# Point defects in crystals that contain gallium: change in volume per atom and maximum gap near the Fermi level

Here are change in volume per atom and maximum gap near the Fermi level for 12 point defects in crystals that contain gallium. None of these are measured. They were calculated with r2SCAN in the unnamed plane-wave code.

| crystal | crystal structure | defect | change in volume (%) | max. gap near the Fermi level (eV) |
|---|---|---|---|---|
| GaAlN2 | Cm | 16.7% Sn | 4.81 | 2.6 |
| Ga4GeO8 | C2/m | Se-doped, cell of 39 atoms | 2.06 | 2.5 |
| Al2Ga3InN6 | Cm | O-doped, cell of 36 atoms | 0.85 | 2.0 |
| Al4GaInAs2P4 | C2 | S-doped, cell of 36 atoms | -0.67 | 1.8 |
| GaN | zinc blende | 6.25% Cr | 0.38 | 1.6 |
| GaAlP2 | P3m1 | Sn-doped, cell of 36 atoms | 1.40 | 1.6 |
| AgGaS2 | I-42d | Se-doped, cell of 32 atoms | 0.89 | 1.5 |
| Ga3As2P | I-4m2 | Si-doped, cell of 30 atoms | -0.20 | 1.4 |
| YScGaN3 | P3m1 | 16.7% Ge | -0.46 | 1.0 |
| GaP | zinc blende | 25% Ge | 2.02 | 0.7 |
| Ga6Sb2AsP3 | C2 | In-doped, cell of 36 atoms | 1.26 | 0.7 |
| Ga2InN3 | P3m1 | Pb-doped, cell of 36 atoms | 1.07 | 0.5 |

The maximum gap near the Fermi level ranges from 0.5 eV for Pb-doped Ga2InN3 to 2.6 eV for GaAlN2 with 16.7% Sn. Knowing the maximum gap near the Fermi level of a crystal here does not help to guess its change in volume per atom.